Crystals that contain palladium: formation energy and net spin moment per atom

Calculated formation energy and net spin moment per atom for 11 crystals that contain palladium. Method: PBEsol. Code: VASP 6.6.1.

| crystal | formation energy (eV/atom) | net moment per atom (μB) |
|---|---|---|
| Sr4MnPdO6 (C2/m) | −2.3249 | 0.32 |
| Li3Fe3PdO8 (R-3m) | −1.3394 | 0.93 |
| Co6Pd2SiGe3 (P3m1) | −0.2641 | 0.14 |
| KEuAg5Pd5 (Cmm2) | −0.1593 | 0.56 |
| CoCuPdPt (Pmmm) | 0.0045 | 0.66 |
| FeCoPd2 (Pmmm) | 0.0204 | 1.38 |
| CoNi2Pd2 (I4mm) | 0.0419 | 0.73 |
| Fe6CoPd (Amm2) | 0.0547 | 2.24 |
| Co6Pd (P-3m1) | 0.0607 | 1.42 |
| Fe2NiPd (P3m1) | 0.0913 | 1.56 |
| Fe2CoPd (R-3m) | 0.1003 | 1.82 |

Crystals with a higher formation energy mostly have a larger net spin moment per atom too. Not without exceptions. One case that does not fit: KEuAg5Pd5 against Li3Fe3PdO8. The formation energy of KEuAg5Pd5 is higher (−0.1593 eV/atom against −1.3394 eV/atom). Its net spin moment per atom is smaller (0.56 μB against 0.93 μB). Not all of these crystals may be possible to make. Calculations of this kind cannot tell. Some are only known on paper.